Maximum shift of a host atom and outward shift of the neighbours of point defects in crystals that contain carbon, calculated values

Here are the maximum shift of a host atom and outward shift of the neighbours of 10 point defects in crystals that contain carbon. None of these values is taken from experiment: each comes from my own PBEsol calculation in VASP.

```
crystal     crystal structure                                              defect  max. shift of a host atom (Å)  mean outward shift of neighbours (Å)
Ti2GeC               P6_3/mmc                        Ge vacancy, cell of 31 atoms                           0.06                                 −0.01
TiTaC2                   R-3m                        Ti vacancy, cell of 27 atoms                           0.08                                  0.06
ZrHfC2                   R-3m                         C vacancy, cell of 27 atoms                           0.08                                  0.08
TiSi4C5                   R3m           C vacancy (site 4 of 5), cell of 39 atoms                           0.09                                 −0.09
Hf2Nb2PC2N             I4/mmm                         P vacancy, cell of 31 atoms                           0.10                                 −0.09
Hf4CN3                 I4/mmm  Hf vacancy (next to 2 C and 4 N), cell of 31 atoms                           0.11                                  0.08
Al8C3N4                  R-3m    Al-on-C antisite (6-fold site), cell of 45 atoms                           0.25                                  0.25
Si4GeC                   P3m1          Si vacancy (site 2 of 4), cell of 23 atoms                           0.28                                  0.18
Si2GeC                 P6_3mc                  Ge-on-C antisite, cell of 32 atoms                           0.39                                  0.29
Si3GeSnC3                P3m1          Si vacancy (site 2 of 3), cell of 31 atoms                           0.39                                  0.11
```

Crystals with a larger maximum shift of a host atom mostly have a larger outward shift of the neighbours as well. The tendency does not hold for the P vacancy in Hf2Nb2PC2N and the Ti vacancy in TiTaC2: although the maximum shift of a host atom of the P vacancy in Hf2Nb2PC2N (0.10 Å) is larger than that of the Ti vacancy in TiTaC2 (0.08 Å), the outward shift of the neighbours of the P vacancy in Hf2Nb2PC2N (−0.09 Å) is smaller than that of the Ti vacancy in TiTaC2 (0.06 Å). Of the crystals in the table, 3 contain titanium. Their mean outward shift of the neighbours is −0.01 Å, against 0.13 Å for the remaining ones.